### Maximum shift of a host atom, defect formation energy and outward shift of the neighbours for a set of arsenic vacancies

Here we look at 11 arsenic vacancies. Their maximum shift of a host atom, defect formation energy and outward shift of the neighbours were calculated in the unnamed plane-wave code with PBE, and the table below shows the results.

```
crystal      crystal structure                                                defect  max. shift of a host atom (Å)  defect formation energy (eV)  mean outward shift of neighbours (Å)
CsRb4Ca2As3             I4/mmm            As vacancy (4-fold site), cell of 29 atoms                          0.119                          3.62                                   0.1
Ga2AsP                      Cm            As vacancy (site 1 of 2), cell of 31 atoms                          0.572                          3.23                                  -0.2
In3SbAs2                    Pm            As vacancy (site 4 of 4), cell of 23 atoms                          0.710                          2.07                                  -0.2
GaInAs2                    R3m  As vacancy (next to 1 Ga and 3 In), cell of 31 atoms                          0.298                          2.08                                  -0.2
BaPd2As2                I4/mmm                          As vacancy, cell of 24 atoms                          0.608                          0.86                                   0.5
GaB5As6                     Cm            As vacancy (site 4 of 6), cell of 35 atoms                          0.358                          4.83                                   0.3
BaSrPd4As4                C2/m            As vacancy (site 2 of 2), cell of 29 atoms                          0.580                          1.44                                   0.4
AlGa5As6                    R3            As vacancy (site 4 of 4), cell of 47 atoms                          0.442                          3.10                                  -0.2
AlInAsP                    R3m  As vacancy (next to 3 Al and 1 In), cell of 31 atoms                          0.739                          3.51                                  -0.1
LaAs                 rock salt                          As vacancy, cell of 31 atoms                          0.090                          0.02                                   0.1
Mg3SbAs                   Pmm2                          As vacancy, cell of 29 atoms                          0.214                          3.15                                   0.0
```

A plot of the outward shift of the neighbours against the defect formation energy would show the points scattered without a clear trend.

The defects are taken to be neutral, with energies given for atoms exchanged with the pure elements.